### Maximum gap near the Fermi level, change in volume per atom and distance to the site's neighbours, point defects in crystals that contain carbon

The table lists maximum gap near the Fermi level, change in volume per atom and distance to the site's neighbours for 13 point defects in crystals that contain carbon, calculated with GFN1-xTB in tblite 0.8.0.

```
crystal  crystal structure                                                                 defect  max. gap near the Fermi level (eV)  change in volume (%)  mean distance to neighbours (Å)
SiC5                  P3m1  As-doped, +0.75% biaxial strain in the (0001) plane, cell of 54 atoms                                1.14                 1.761                           1.9219
Si7SnC8                R3m                                                                14.3% P                                0.87                -1.666                           1.8664
SiC                  I-4m2                         12.5% B, +1% biaxial strain in the (001) plane                                1.91                -3.197                           1.7915
Si4SnC5                R3m                                              P-doped, cell of 40 atoms                                1.01                 2.553                           2.2311
Si4GeC5                 Cm                                              B-doped, cell of 30 atoms                                1.75                 1.426                           2.0102
SiC7                 P-42m     B-doped, +0.8% biaxial strain in the (001) plane, cell of 32 atoms                                3.74                 0.542                           1.7279
Si5PbC6               P3m1                                             Ga-doped, cell of 36 atoms                                2.13                 0.857                           2.1310
GeSiC2                 R3m                                             In-doped, cell of 28 atoms                                0.77                 1.883                           2.2463
Si3SnC4              P-43m                                             Bi-doped, cell of 64 atoms                                2.16                 0.489                           2.1637
Si5SnC6                 Cm                                             In-doped, cell of 36 atoms                                2.55                 1.742                           2.2457
GeC                 P6_3mc     Bi-doped, −2% biaxial strain in the (0001) plane, cell of 32 atoms                                1.14                 2.264                           2.2479
TiSi4C5                 Cm                                             Al-doped, cell of 30 atoms                                0.88                 1.003                           2.0663
C                     R-3m                                              O-doped, cell of 32 atoms                                0.44                -0.099                           1.4562
```

- The largest change in volume per atom belongs to P-doped Si4SnC5 (2.553 %), the smallest change in volume per atom to SiC with 12.5% B (-3.197 %).
- Change in volume per atom tends to be larger where distance to the site's neighbours is larger.
- Bi-doped Si3SnC4 and As-doped SiC5 go against this: Bi-doped Si3SnC4 has the larger distance to the site's neighbours (2.1637 Å against 1.9219 Å) but the smaller change in volume per atom (0.489 % against 1.761 %).